Below are mean nearest-neighbour distance and density of 10 crystals that contain mercury. None of the values is measured. They were computed in Quantum ESPRESSO 7.5 with PBEsol. The formula determines the mean atomic mass. No calculation was involved.

```
crystal             mean atomic mass (u)  mean nearest-neighbour distance (Å)  density (g/cm³)
Cd2HgS3 (Imm2)                     86.93                                 2.53            5.769
AlInHgSe4 (I-4)                    94.04                                 2.47            5.794
KHgAs (P6_3/mmc)                  104.87                                 2.94            5.939
CdHgAs4 (F222)                    102.11                                 2.53            6.780
CdHg3Se2S2 (P3m1)                 117.03                                 2.57            7.196
CdHg3Se4 (P-43m)                  128.76                                 2.65            7.435
HgAs2 (I4_122)                    116.81                                 2.54            7.678
Hg6Si2O7 (C2/m)                    91.45                                 1.84            9.012
Zr3Nb3Hg2 (R-3)                   119.20                                 2.70           10.194
Ta3Hg (Cu3Au type)                185.86                                 2.93           17.337
```

For mean nearest-neighbour distance, KHgAs leads with 2.94 Å. Hg6Si2O7 comes last with 1.84 Å. Sorting by mean atomic mass roughly sorts by mean nearest-neighbour distance too. The crystals with a higher mean atomic mass mostly show a larger mean nearest-neighbour distance. The trend fails for CdHg3Se4 and KHgAs. By mean atomic mass, CdHg3Se4 is ahead: 128.76 u against 104.87 u. By mean nearest-neighbour distance, the result is smaller for CdHg3Se4: 2.65 Å against 2.94 Å.